Mean nearest-neighbour distance, elastic constant C12 and elastic constant C11 of crystals of space group R-3m that contain arsenic

For each of 9 crystals of space group R-3m that contain arsenic, the following table gives the mean nearest-neighbour distance, elastic constant C12 and elastic constant C11 as calculated with PET-OMAD-S in UPET.

| crystal | mean nearest-neighbour distance (Å) | C12 (GPa) | C11 (GPa) |
|---|---|---|---|
| Ga6As | 2.42 | 34 | 79 |
| As | 2.53 | 46 | 121 |
| Mg12BiAs6P | 2.66 | 28 | 90 |
| YScAl2As4 | 2.67 | 56 | 148 |
| Cd6As3P | 2.68 | 50 | 80 |
| TaAgAs2 | 2.69 | 64 | 97 |
| K3Cu3As2 | 2.74 | 12 | 45 |
| Ca2AsCl | 2.90 | 27 | 74 |
| Ca2AsI | 3.00 | 18 | 65 |

Across the table, the elastic constant C11 ranges from 45 GPa for K3Cu3As2 to 148 GPa for YScAl2As4. In most cases, a higher elastic constant C12 goes together with a higher elastic constant C11. One deviation concerns Ga6As and Mg12BiAs6P, where the elastic constant C12 is higher for Ga6As (34 GPa, compared with 28 GPa for Mg12BiAs6P) but the elastic constant C11 of Ga6As (79 GPa) is lower than that of Mg12BiAs6P (90 GPa).